### Computed values of net spin moment per atom, density and lattice parameter a for crystals of the CdI2 type

For this report I calculated the net spin moment per atom, density and lattice parameter a of 10 crystals of the CdI2 type with rVV10, using the unnamed plane-wave code, and the results are collected in the table. The mean atomic mass in the table is not a result of my calculations. It follows directly from the formula of each crystal.

```
crystal  mean atomic mass (u)  net moment per atom (μB)  density (g/cm³)   a (Å)
FeBr2                      72                       1.3              4.8  3.7470
CrTe2                     102                       0.8              6.4  3.8705
VCl2                       41                       1.0              3.1  3.6628
FeCl2                      42                       1.3              3.3  3.5452
CoI2                      104                       1.0              5.7  4.0361
TiCl2                      40                       0.1              3.3  3.3315
CoCl2                      43                       1.0              3.5  3.5635
FeI2                      103                       1.3              5.4  4.0389
VSe2                       70                       0.3              5.6  3.4148
CoBr2                      73                       1.0              4.9  3.7654
```

At the top of the range for lattice parameter a is FeI2 with 4.0389 Å, and at the bottom is TiCl2 with 3.3315 Å. When I compared the lattice parameter a with the mean atomic mass, a larger lattice parameter a was most of the time linked to a higher mean atomic mass. For VCl2 and VSe2, the relation is reversed. The lattice parameter a of VCl2 is larger (3.6628 Å against 3.4148 Å), but its mean atomic mass is lower (41 u against 70 u). For the 4 crystals that contain chlorine, I got a mean lattice parameter a of 3.5257 Å, compared with 3.8121 Å for all other crystals in the table.